The table we put together listed the effective electron mass and formation energy of 9 crystals that contain silicon, all calculated with r2SCAN+D4 in VASP.

| crystal | structure | electron mass (mₑ) | formation energy (eV/atom) |
|---|---|---|---|
| SiO2 | P3_221 | 0.49 | -3.087 |
| SiO2 | P6_222 | 0.53 | -3.075 |
| Si3N4 | I-43d | 0.60 | -1.301 |
| ZnSiN2 | R3m | 0.26 | -0.731 |
| Si2SeS3 | P-3m1 | 0.39 | -0.618 |
| Si2TeS3 | Cm | 0.81 | -0.598 |
| Si4Se7S | P3m1 | 0.38 | -0.423 |
| SiTeS | Ima2 | 0.55 | -0.401 |
| Si2Te3S | Cm | 0.55 | -0.218 |

Si2Te3S stood out with the highest formation energy of the set, -0.218 eV/atom, and SiO2 (P3_221) with the lowest formation energy, -3.087 eV/atom. Put side by side, effective electron mass and formation energy showed no clear relation for these crystals. The 5 crystals that contain sulfur had a mean formation energy of -0.452 eV/atom, compared with -2.049 eV/atom for the others.